### Calculated values of band gap, density and mean nearest-neighbour distance, crystals of four elements

The following 9 crystals of four elements were calculated with PBE in VASP 6.6.1. The table gives their band gap, density and mean nearest-neighbour distance.

```
crystal     structure  band gap (eV)  density (g/cm³)  mean nearest-neighbour distance (Å)
La2Tl2Sb2O       Imm2          0.000              7.7                                 2.74
ZrHfTiSe6        P3m1          0.000              6.8                                 2.65
TaAl7CuW2          Cm          0.000              8.0                                 2.65
Al2GaSb2As         Pm          0.367              4.4                                 2.58
ScAgTeS            P1          1.191              4.5                                 2.57
Al4Sb2AsP          Cm          0.942              3.7                                 2.50
Na2TaNbO6        Pmm2          1.966              5.4                                 2.07
Cu4SiSnO8        P2/m          0.000              5.9                                 1.91
NaLiB2O4          I-4          6.801              2.9                                 1.66
```

The band gap mostly decreases as the density increases, with some exceptions. Compare Na2TaNbO6 and Al2GaSb2As: the density is 5.4 g/cm³ for Na2TaNbO6 and 4.4 g/cm³ for Al2GaSb2As, so Na2TaNbO6 has the higher density. Its band gap is nevertheless larger, at 1.966 eV against 0.367 eV.